# Table of surface energy and density of states near the Fermi level, films with (100) faces

All values below are calculated results, not measurements: surface energy and density of states near the Fermi level of 15 films with (100) faces, obtained with PBEsol using FLEUR MaX-R8.1.

| crystal | crystal structure | film | surface energy (J/m²) | DOS within 0.2 eV of the Fermi level (states/eV per atom) |
|---|---|---|---|---|
| W4Mo(100) | C2/m | 6.4 Å | 3.9 | 1.005 |
| VNi3(100) | I4/mmm | 8.7 Å | 3.1 | 1.110 |
| RhRu5(100) | C2/m | 6.5 Å | 2.9 | 0.978 |
| LuOs2Si2(100) | I4/mmm | 8.2 Å | 2.7 | 0.843 |
| TaNbRu2(100) | P2/m | 4.5 Å | 2.4 | 0.827 |
| Fe2PdPt(100) | I4/mmm | 5.7 Å | 2.3 | 0.886 |
| IrO2(100) | rutile | 11.2 Å | 2.3 | 0.802 |
| TiTa(100) | Cmmm | 9.7 Å | 2.2 | 1.529 |
| WMoSi2Ge2(100) | C2/m | 12.0 Å | 2.2 | 0.559 |
| TiAl3(100) | I4/mmm | 7.6 Å | 2.0 | 0.744 |
| TiSi(100) | Cmmm | 7.2 Å | 1.8 | 0.683 |
| Cu3Si(100) | I4/mmm | 7.2 Å | 1.6 | 0.260 |
| Ag2Pd(100) | C2/m | 16.9 Å | 1.6 | 0.332 |
| Ti2SiGe(100) | C2/m | 6.5 Å | 1.2 | 0.691 |
| Sr2CdPt2(100) | Immm | 4.5 Å | 0.8 | 0.386 |

Density of states near the Fermi level tends to follow surface energy: the entries with a higher surface energy mostly show a higher density of states near the Fermi level. LuOs2Si2(100) goes against this: its surface energy is higher than that of TiTa(100) (2.7 J/m² against 2.2 J/m²), yet its density of states near the Fermi level is lower (0.843 states/eV per atom against 1.529 states/eV per atom).